For 18 crystals that contain arsenic, the mean nearest-neighbour distances were calculated with optB88-vdW using SIESTA 5.4.2, and the results are given below. Unlike the other columns, the mean atomic mass comes directly from the formula, not from the calculations. Whether each of these crystals can be made is not shown by calculations of this kind. Some of them exist only on paper.

| crystal | structure | mean atomic mass (u) | mean nearest-neighbour distance (Å) |
|---|---|---|---|
| KAs2 | cubic Laves | 63 | 3.16 |
| Bi3As | Cm | 175 | 2.93 |
| YAs | rock salt | 82 | 2.91 |
| K2CuAs | Cmcm | 54 | 2.87 |
| Ag4SbAs | P4mm | 105 | 2.81 |
| Ga2SbAs | P-4m2 | 84 | 2.80 |
| CaLi2ZrAs4 | P4mm | 56 | 2.71 |
| Cd2AsI | R3m | 107 | 2.69 |
| Mg3As2 | C2/m | 45 | 2.69 |
| InAs | zinc blende | 95 | 2.69 |
| Cd2AsCl | R3m | 84 | 2.63 |
| NbRuAs | half-Heusler | 90 | 2.59 |
| Hf3As2S3 | P-62m | 98 | 2.59 |
| Zn2Ni2SbAs | P4mm | 74 | 2.59 |
| TiTl2As2S6 | P-3 | 73 | 2.51 |
| GaInAsP | Pmn2_1 | 73 | 2.47 |
| CdAgAsS3 | Cc | 65 | 2.42 |
| AlGaIn2B2As6 | Cm | 66 | 2.28 |

The data give no sign of a clear connection between mean atomic mass and mean nearest-neighbour distance. The mean nearest-neighbour distance ranges from 2.28 Å for AlGaIn2B2As6 to 3.16 Å for KAs2.